### Crystals of three elements: computed maximum zone-centre phonon frequency without LO shift and density of states near the Fermi level

We look at 9 crystals of three elements in this table. The maximum zone-centre phonon frequency without LO shift and density of states near the Fermi level were calculated with PBEsol, using the unnamed plane-wave code.

| crystal | structure | max. phonon at Γ, no LO shift (cm⁻¹) | DOS within 0.2 eV of the Fermi level (states/eV per atom) |
|---|---|---|---|
| Ti3CdC | Pm-3m | 674.18 | 0.7 |
| NiCu2Pt | C2/m | 263.26 | 0.6 |
| TaInSe4 | Cmmm | 239.06 | 0.2 |
| NaZn2Ge2 | I4/mmm | 251.81 | 0.2 |
| Al3Rh2Ru | P4/mmm | 396.68 | 0.3 |
| Ni4Si3Ge | R3 | 371.55 | 0.3 |
| HfNbSi2 | R-3m | 387.18 | 0.6 |
| HfTiN | Cmmm | 614.91 | 0.5 |
| CrMoN2 | P-3m1 | 650.90 | 0.7 |

Crystals with a higher density of states near the Fermi level tend to have a higher maximum zone-centre phonon frequency without LO shift as well. NiCu2Pt and Al3Rh2Ru break the pattern. NiCu2Pt has the higher density of states near the Fermi level, at 0.6 states/eV per atom against 0.3 states/eV per atom. Its maximum zone-centre phonon frequency without LO shift, 263.26 cm⁻¹, is lower than the 396.68 cm⁻¹ of Al3Rh2Ru.